# Calculated gap between filled and empty levels, change in volume per atom, distance to the site's neighbours and maximum atomic spin moment of point defects in crystals that contain zinc

Table contents: gap between filled and empty levels, change in volume per atom, distance to the site's neighbours and maximum atomic spin moment of 8 point defects in crystals that contain zinc, from PBEsol calculations performed with the unnamed code.

```
crystal     crystal structure                      defect  gap between filled and empty levels (eV)  change in volume (%)  mean distance to neighbours (Å)  max. spin moment of an atom (μB)
ZnAlGaSe4                 I-4  Ge-doped, cell of 35 atoms                                     0.080                 0.553                           2.5399                              0.15
ZrZnN2                   P3m1  Ge-doped, cell of 36 atoms                                     0.165                 3.026                           2.5261                              0.23
ZnSe              zinc blende  Fe-doped, cell of 54 atoms                                     0.000                -0.113                           2.4090                              3.19
Cu2ZnSnSe4                I-4  Mn-doped, cell of 32 atoms                                     0.000                -2.129                           2.3997                              3.54
Cu2ZnSnS4                 I-4  Mo-doped, cell of 40 atoms                                     0.026                -1.130                           2.3023                              1.13
ZnF2                     Pbcn                      25% Cu                                     0.132                -0.546                           2.0328                              0.72
ZnWO4                    P2/c                     12.5% N                                     0.216                 0.981                           2.0291                              0.53
Mg3Zn2CdO6               P31m  Cu-doped, cell of 36 atoms                                     0.000                -0.135                           1.9687                              0.57
```

Averaged over the 3 crystals that contain selenium, the gap between filled and empty levels is 0.027 eV. The other crystals average 0.108 eV. The data show a general trend of maximum atomic spin moment falling with increasing gap between filled and empty levels. Compared with Cu-doped Mg3Zn2CdO6, Mo-doped Cu2ZnSnS4 has a larger gap between filled and empty levels (0.026 eV against 0.000 eV), while its maximum atomic spin moment is larger (1.13 μB against 0.57 μB).